### Poisson's ratio, c-axis lattice thermal conductivity at 300 K and lattice parameter a of crystals of space group P3m1 that contain selenium

Here we collect 8 crystals of space group P3m1 that contain selenium together with their Poisson's ratio, c-axis lattice thermal conductivity at 300 K and lattice parameter a. Every value was calculated with PBEsol, using VASP.

| crystal | Poisson's ratio | c-axis lattice thermal conductivity at 300 K (W/(m K)) | a (Å) |
|---|---|---|---|
| MgCdHgSe3 | 0.366 | 1 | 4.295 |
| MgHgSe2 | 0.371 | 1 | 4.291 |
| Zn2CdTeSe2 | 0.327 | 3 | 4.192 |
| MgCdSeS | 0.366 | 9 | 4.162 |
| Mg2SeS | 0.361 | 12 | 4.121 |
| MgZnSeS | 0.342 | 10 | 4.002 |
| ZnBeTeSe | 0.271 | 17 | 3.959 |
| MgZn2SeS2 | 0.336 | 10 | 3.920 |

- Of all the crystals in the table, MgHgSe2 has the highest Poisson's ratio, 0.371, and ZnBeTeSe the lowest, 0.271.
- On the whole, the Poisson's ratio is higher where the lattice parameter a is larger, although this is a tendency and not a strict rule.
- Zn2CdTeSe2 and Mg2SeS go against this. Although Zn2CdTeSe2 has the larger lattice parameter a of the two (4.192 Å and 4.121 Å), its Poisson's ratio of 0.327 is lower than the 0.361 of Mg2SeS.
- Of the crystals in the table, 4 contain zinc. Their mean Poisson's ratio is 0.319, while that of the others is 0.366.